The data set covers 8 crystals that contain germanium. For each of them the volume per atom, formation energy and density of states near the Fermi level were calculated in the unnamed code with PBEsol, and the results are listed in the table.

\begin{tabular}{lrrrr}
\hline
crystal & structure & volume per atom (Å³) & formation energy (eV/atom) & DOS within 0.2 eV of the Fermi level (states/eV per atom) \\
\hline
V2Ge2SnC & I-4m2 & 17.43 & 0.2656 & 0.65 \\
Zr2TaGe6 & C222 & 16.95 & -0.5337 & 0.30 \\
MnInGe & P4/nmm & 16.85 & 0.0077 & 0.59 \\
PdPtSiGe & P2\_1/m & 15.40 & -0.5997 & 0.28 \\
Ti2SiGe & P2/m & 14.82 & -0.5753 & 0.56 \\
Si4Ge2PbC3 & P3m1 & 14.82 & 0.0629 & 0.20 \\
Ni3RuSiGe3 & Pm & 13.17 & -0.4159 & 0.28 \\
Ni3RuSi2Ge2 & Pm & 12.85 & -0.4812 & 0.25 \\
\hline
\end{tabular}

Looking at the density of states near the Fermi level and the volume per atom side by side, the two tend to increase together: a higher density of states near the Fermi level mostly comes with a larger volume per atom. An example that runs the other way is Ti2SiGe, whose density of states near the Fermi level of 0.56 states/eV per atom is higher than the 0.28 states/eV per atom of PdPtSiGe, while its volume per atom, 14.82 Å³, is smaller than the 15.40 Å³ found for PdPtSiGe.

For the 5 crystals that contain silicon, the mean density of states near the Fermi level comes to 0.31 states/eV per atom, against 0.51 states/eV per atom for the other entries. The density of states near the Fermi level ranges from 0.20 states/eV per atom for Si4Ge2PbC3 up to 0.65 states/eV per atom for V2Ge2SnC.